### Calculated surface energy and mean nearest-neighbour distance for films that contain germanium

So what we're looking at is surface energy and mean nearest-neighbour distance for 9 films that contain germanium, all calculated with PET-OMat-S in UPET.

| crystal | crystal structure | film | surface energy (J/m²) | mean nearest-neighbour distance (Å) |
|---|---|---|---|---|
| GeO2(001) | I4_1/amd | 13.7 Å | 1.68 | 1.900 |
| CeNi2SiGe(100) | I4mm | 8.2 Å | 1.39 | 2.403 |
| NiRuGe2(100) | P2_1 | 4.7 Å | 1.32 | 2.419 |
| PdGe(001) | Pnma | 12.7 Å | 0.99 | 2.524 |
| Si3Ge4C(010) | Cm | 7.5 Å | 0.84 | 2.168 |
| BaAlGeF(101) | P4/nmm | 11.6 Å | 0.57 | 2.587 |
| GePb(110) | zinc blende | 13.6 Å | 0.47 | 2.795 |
| Ge2SnTe2Se(010) | Cm | 8.5 Å | 0.17 | 2.746 |
| GeSn2Te2Se(11-20) | P3m1 | 4.3 Å | 0.15 | 2.798 |

The mean nearest-neighbour distance spans from 1.900 Å for GeO2(001) up to 2.798 Å for GeSn2Te2Se(11-20). If you sort by mean nearest-neighbour distance, the surface energy mostly goes down, so a larger mean nearest-neighbour distance tends to come with a lower surface energy. Not every crystal fits, though. NiRuGe2(100) has a mean nearest-neighbour distance of 2.419 Å against 2.168 Å for Si3Ge4C(010), but its surface energy, at 1.32 J/m², is higher than the 0.84 J/m² of Si3Ge4C(010).